Below are work function and density of states near the Fermi level of 7 films with (010) faces that contain silicon. The values come from PBE calculations run in VASP 6.6.1.

\begin{tabular}{lrrrr}
\hline
crystal & crystal structure & film & work function (eV) & DOS within 0.2 eV of the Fermi level (states/eV per atom) \\
\hline
W2MoSi6(010) & Fmmm & 7.9 Å & 4.48 & 0.59 \\
Ni3PdSi4(010) & P2\_1/m & 3.4 Å & 4.52 & 0.62 \\
ScCoSi(010) & Pnma & 4.0 Å & 3.43 & 0.97 \\
NiSi(010) & Pnma & 8.4 Å & 4.81 & 0.41 \\
ZrTi2TaSi4(010) & – & 14 Å, Ta at the surface & 3.52 & 0.57 \\
PtIrSiGe(010) & P2\_1/m & 7.3 Å & 4.75 & 0.48 \\
Ca2AgSi(010) & Amm2 & 3.9 Å & 2.38 & 0.71 \\
\hline
\end{tabular}

Crystals with a larger work function mostly have a lower density of states near the Fermi level. The tendency does not hold for Ni3PdSi4(010) and ZrTi2TaSi4(010). Despite a larger work function (4.52 eV against 3.52 eV), Ni3PdSi4(010) has a higher density of states near the Fermi level, 0.62 states/eV per atom against 0.57 states/eV per atom. Of all entries, NiSi(010) shows the largest work function (4.81 eV) and Ca2AgSi(010) the smallest (2.38 eV).